Below are calculated values for 6 aluminium vacancies in crystals that contain aluminium. The table gives the maximum shift of a host atom, defect formation energy and outward shift of the neighbours, computed with PET-OMat-S in UPET 0.3.1.

| crystal | crystal structure | defect | max. shift of a host atom (Å) | defect formation energy (eV) | mean outward shift of neighbours (Å) |
|---|---|---|---|---|---|
| Li2AlGaTe4 | I-4 | Al vacancy, cell of 31 atoms | 3.0 | 2.9 | -0.324 |
| Al2Ga3InSb6 | P3m1 | Al vacancy (site 1 of 2), cell of 35 atoms | 0.4 | 2.2 | -0.226 |
| Al5As3P2 | R3m | Al vacancy (site 3 of 5), cell of 69 atoms | 0.4 | 4.5 | -0.120 |
| AlGaAg2Se4 | I-4 | Al vacancy, cell of 31 atoms | 0.4 | 4.0 | -0.156 |
| Al6InAs2P5 | Imm2 | Al vacancy (site 2 of 6), cell of 27 atoms | 0.1 | 4.7 | -0.025 |
| ZrAl3 | I4/mmm | Al vacancy (site 3 of 3), cell of 31 atoms | 0.0 | 0.9 | -0.017 |

The maximum shift of a host atom and the outward shift of the neighbours tend to move in opposite directions. A larger maximum shift of a host atom usually comes with a smaller outward shift of the neighbours. At the top of the range in outward shift of the neighbours is the Al vacancy in ZrAl3, with -0.017 Å. At the bottom is the Al vacancy in Li2AlGaTe4, with -0.324 Å. We consider neutral defects only. Their energies assume that atoms are exchanged with the pure elements.